With SevenNet-0 in SevenNet 0.13.0, the lattice parameter a and density were calculated for 16 crystals of space group Pa-3. The table collects the results.

```
crystal  a (Å)  density (g/cm³)
SnO2      5.18              7.2
PtBi2     6.84             12.8
PtSb2     6.56             10.3
ZnN2O6    7.63              2.8
CoSe2     5.85              7.2
AlSb      7.61              4.5
CaTe2     7.58              4.5
CoTe2     6.32              8.3
RuTe2     6.47              8.7
MgF2      5.00              3.3
TaTe2     6.84              9.0
CoS2      5.51              4.9
NiAs2     5.79              7.1
MgO2      4.90              3.2
MnS2      5.52              4.7
MgTe2     7.12              5.1
```

Of all entries, ZnN2O6 has the largest lattice parameter a (7.63 Å) and MgO2 the smallest (4.90 Å). In this table, lattice parameter a and density show no clear relation.